Crystals of four elements: calculated transverse speed of sound, elastic constant C13, volume per atom and longitudinal speed of sound

Each of the 16 crystals of four elements in the table was calculated with MACE-MPA-0 in MACE, and the columns give the resulting transverse speed of sound, elastic constant C13, volume per atom and longitudinal speed of sound.

```
crystal              transverse speed of sound (km/s)  C13 (GPa)  volume per atom (Å³)  longitudinal speed of sound (km/s)
Mg3ZnSi2O8 (R-3m)                               5.051       90.0                 9.858                                 8.7
TiNb2CN2 (I4/mmm)                               3.672      147.1                10.662                                 7.6
Na2ZrMoO6 (R3)                                  3.563       63.6                12.715                                 6.3
Co2PdRu2Si10 (R3m)                              2.080      151.7                14.480                                 6.0
AlFeBi2O6 (P4/mmm)                              3.218       82.4                11.529                                 5.4
Cu4SiGeO8 (I-4)                                 2.133      101.9                11.967                                 5.4
AlGa2As2N (P3m1)                                2.610       59.7                18.778                                 5.1
TiGe2SnO6 (R3m)                                 2.150       38.8                13.442                                 4.8
ScAl2GaSe6 (R3)                                 2.285       42.2                22.035                                 4.5
Al2Ga2Sb3As (P-4m2)                             2.384       42.8                28.280                                 4.4
LiY3Se2S3 (P-62m)                               1.355       24.2                35.795                                 4.1
SrTaRu2Si2 (P4mm)                               2.142       58.9                19.779                                 4.0
BaSnTeO2 (P4/mmm)                               1.979       24.5                23.692                                 3.9
Mg2ZnHgTe4 (I-42m)                              1.695       31.1                34.050                                 3.3
Mn2GaAgTe4 (I-42m)                              1.586       33.3                32.162                                 3.3
DyTlTeSe (R3m)                                  1.641       21.2                32.541                                 2.8
```

- The longitudinal speed of sound generally follows the elastic constant C13: a higher elastic constant C13 mostly comes with a higher longitudinal speed of sound.
- The tendency does not hold for Co2PdRu2Si10 and Mg3ZnSi2O8. With 151.7 GPa against 90.0 GPa, Co2PdRu2Si10 leads in elastic constant C13, while its longitudinal speed of sound of 6.0 km/s is lower than the 8.7 km/s of Mg3ZnSi2O8.
- SrTaRu2Si2 and TiGe2SnO6 also break the tendency: SrTaRu2Si2 has the higher elastic constant C13, 58.9 GPa compared with 38.8 GPa, while its longitudinal speed of sound of 4.0 km/s is lower than the 4.8 km/s of TiGe2SnO6.
- The 4 crystals that contain silicon have a mean elastic constant C13 of 100.6 GPa, the others a mean of 50.9 GPa.
- Of all entries, Co2PdRu2Si10 has the highest elastic constant C13, 151.7 GPa, and DyTlTeSe the lowest, 21.2 GPa.

These calculations do not show whether all of these crystals can be made, and some exist only on paper.